# Transverse speed of sound and bulk modulus of crystals of space group R3m

The transverse speed of sound and bulk modulus of 9 crystals of space group R3m were calculated with PBEsol in the unnamed code and are gathered in the table that follows.

```
crystal        transverse speed of sound (km/s)  bulk modulus (GPa)
Ti7TaC4                                   3.473              151.50
Ti7NbC4                                   3.790              148.19
GaCdBiTe                                  1.647               41.04
Zn5Cd2Se7                                 2.055               59.71
Ti7VC4                                    3.872              146.87
AlCdBiTe                                  1.744               41.83
GeSnSeS                                   2.341               48.90
AlGa3Cd4As4S4                             2.437               65.20
Al3GaCd4As4S4                             2.504               66.01
```

The transverse speed of sound and the bulk modulus move largely in step, and a higher bulk modulus is found mostly among the crystals whose transverse speed of sound is higher. Not every pair follows it, however. For Ti7VC4 the transverse speed of sound is 3.872 km/s and for Ti7TaC4 it is 3.473 km/s, so Ti7VC4 has the higher transverse speed of sound, but its bulk modulus of 146.87 GPa is lower than the 151.50 GPa found for Ti7TaC4. Separating out the 3 crystals that contain titanium gives a mean transverse speed of sound of 3.712 km/s for that group and 2.121 km/s for the remainder. Whether every one of these crystals can be synthesised is not something these calculations reveal, and some are known only as hypothetical structures.